I ran PET-OMat-S calculations in UPET 0.3.1 for 17 crystals that contain cadmium. The table gives their formation energy, density and mean nearest-neighbour distance.

```
crystal       structure  formation energy (eV/atom)  density (g/cm³)  mean nearest-neighbour distance (Å)
MgCdS2             P3m1                     −1.0320             3.39                               2.4963
Y4CdAs4S            R3m                     −0.9500             4.07                               2.7184
MgZn2CdSe2S2         Cm                     −0.8592             4.21                               2.4356
Mg3Cd3Te5Se          Cm                     −0.7193             4.58                               2.7685
Mg3ZnCd2Te6        P31m                     −0.6699             4.56                               2.7687
CdSe           wurtzite                     −0.6249             5.32                               2.6870
Cd6TeSe2S3           Cm                     −0.5929             5.05                               2.6172
Zn2CdTeS2          P3m1                     −0.5821             4.80                               2.4714
Cd3HgSe4             Pc                     −0.5139             5.88                               2.6908
CaCd2Sb2          P-3m1                     −0.4527             5.72                               2.9902
ZnCdCu4Sn2S8      P-42m                     −0.4405             4.57                               2.3555
Cd4SnTe5           R-3m                     −0.2912             6.77                               3.0716
Cd2P3I             C2/c                     −0.2610             4.97                               2.4914
CdAg2PbTeS3          Cm                     −0.2145             5.61                               2.5911
CdCuAg             Cmcm                      0.0472             9.04                               2.6780
Cd6AsP3            R-3m                      0.1091             5.53                               2.7159
MnCd2            P4/mmm                      0.2616             6.92                               2.8029
```

Crystals with a higher density mostly have a higher formation energy as well. It is a tendency, not a strict rule. CdSe and ZnCdCu4Sn2S8 go against this. CdSe has the higher density, 5.32 g/cm³ against 4.57 g/cm³. Yet its formation energy is lower, −0.6249 eV/atom against −0.4405 eV/atom.

Averaged over the 4 crystals that contain magnesium, the formation energy is −0.8201 eV/atom. For the rest it is −0.3466 eV/atom. MnCd2 comes out with the highest formation energy, 0.2616 eV/atom. At the other end is MgCdS2, with −1.0320 eV/atom.